Band gap, mean nearest-neighbour distance and maximum atomic spin moment in a set of films that contain oxygen

The table below lists the band gap, mean nearest-neighbour distance and maximum atomic spin moment of 11 films that contain oxygen, all calculated with PBE in the unnamed plane-wave code.

| crystal | crystal structure | film | band gap (eV) | mean nearest-neighbour distance (Å) | max. spin moment of an atom (μB) |
|---|---|---|---|---|---|
| EuGdO2(11-20) | R3m | 5.7 Å | 0.00 | 2.21 | 6.7 |
| FeSiO3(001) | C2/c | 9.9 Å | 0.23 | 1.70 | 3.4 |
| FeO(101) | P4_2/mmc | 7.4 Å | 0.00 | 1.88 | 3.0 |
| TiCoO3(0001) | R-3 | 14.0 Å | 0.00 | 1.90 | 2.5 |
| La2NiSnO6(010) | P2_1/c | 8.7 Å | 0.72 | 2.10 | 1.5 |
| TiV3O8(010) | Immm | 9.7 Å | 0.00 | 1.85 | 1.3 |
| Ni2O3(0001) | R-3c | 4.4 Å | 0.39 | 1.83 | 1.2 |
| Sr2NiMoO6(100) | I4/m | 8.4 Å | 0.00 | 1.99 | 1.1 |
| VO2(001) | C2/m | 12.3 Å | 0.00 | 1.81 | 1.0 |
| TiVO4(010) | Pmn2_1 | 3.7 Å | 0.00 | 1.82 | 0.6 |
| Mg3Zn4Cu2O9(010) | – | 15 Å, Cu at the surface | 0.00 | 1.95 | 0.5 |

The mean nearest-neighbour distance spans from 1.70 Å for FeSiO3(001) up to 2.21 Å for EuGdO2(11-20). The maximum atomic spin moment and the mean nearest-neighbour distance do not appear to be connected in any evident way here.